The values in the table come from PBEsol calculations in VASP and give the effective hole mass and minimum direct gap of 11 crystals that contain germanium. We use crystal structures that were relaxed beforehand with PBE. The mean atomic mass is given by the formula and is not a calculated result.

```
crystal     structure  mean atomic mass (u)  hole mass (mₑ)  minimum direct gap (eV)
Si3GeO8            C2                    24            2.34                    4.437
GeSnN2         P2_1/c                    55            0.67                    1.512
SiGeO4         C222_1                    27            2.62                    3.984
Si3Ge3N8         R-3m                    30            0.83                    2.598
InCuGeS4          I-4                    54            0.48                    1.054
Cs2RbGe3I9      P-3m1                   114            0.06                    0.575
Li4SiGeS6          Cm                    27            1.82                    2.393
MgZn2GeO4       P-42m                    36            1.75                    1.137
Mg2SiGeO6          R3                    25            2.19                    4.481
Si3Ge2O10          C2                    26            2.34                    4.393
Si2Ge            C2/c                    43            0.20                    0.394
```

- The effective hole mass is largest for SiGeO4, at 2.62 mₑ, and smallest for Cs2RbGe3I9, at 0.06 mₑ.
- On the whole, the mean atomic mass falls as the effective hole mass rises, with some exceptions.
- SiGeO4 and Mg2SiGeO6 go against this tendency: SiGeO4 has the larger effective hole mass (2.62 mₑ against 2.19 mₑ), yet its mean atomic mass is higher (27 u against 25 u).
- Splitting the table, we find a mean effective hole mass of 2.25 mₑ for the 5 crystals that contain oxygen and of 0.68 mₑ for the rest.

These results say nothing about whether each crystal can actually be synthesised. Some exist only as computed structures.